# Point defects in crystals that contain tin compared by distance to the site's neighbours and density of states near the Fermi level

Using r2SCAN+rVV10 in VASP, we obtained the distance to the site's neighbours and density of states near the Fermi level of 11 point defects in crystals that contain tin. The table shows them.

| crystal | crystal structure | defect | mean distance to neighbours (Å) | DOS within 0.4 eV of the Fermi level (states/eV per atom) |
|---|---|---|---|---|
| CuSn3O4 | P4mm | 8.33% Al | 1.83 | 0.1 |
| SnO | P4/nmm | 25% Sb | 2.17 | 0.2 |
| WSnSe2S2 | P3m1 | Mo-doped, cell of 24 atoms | 2.53 | 0.1 |
| GeSn | Pm | 25% P | 2.52 | 0.2 |
| PtSnSe4 | P-3m1 | Sb-doped, cell of 24 atoms | 2.76 | 0.2 |
| SiSn | R-3m | 25% Al | 2.60 | 0.2 |
| Sn3Te4 | R-3m | Bi-doped, cell of 28 atoms | 3.14 | 0.5 |
| TaSnSe4 | P-3m1 | In-doped, cell of 24 atoms | 2.74 | 0.2 |
| WSnSe4 | P-6m2 | Ta-doped, cell of 24 atoms | 2.62 | 0.2 |
| AuSn4 | Ccce | 25% Ag | 2.89 | 0.4 |
| SiSnTe | P4/nmm | Br-doped, cell of 24 atoms | 3.09 | 0.4 |

The distance to the site's neighbours ranges from 1.83 Å for CuSn3O4 with 8.33% Al to 3.14 Å for Bi-doped Sn3Te4. In most cases, a higher density of states near the Fermi level goes with a larger distance to the site's neighbours. SnO with 25% Sb and Mo-doped WSnSe2S2 go against this trend. The density of states near the Fermi level of SnO with 25% Sb is higher (0.2 states/eV per atom against 0.1 states/eV per atom). Yet its distance to the site's neighbours is smaller: 2.17 Å against 2.53 Å.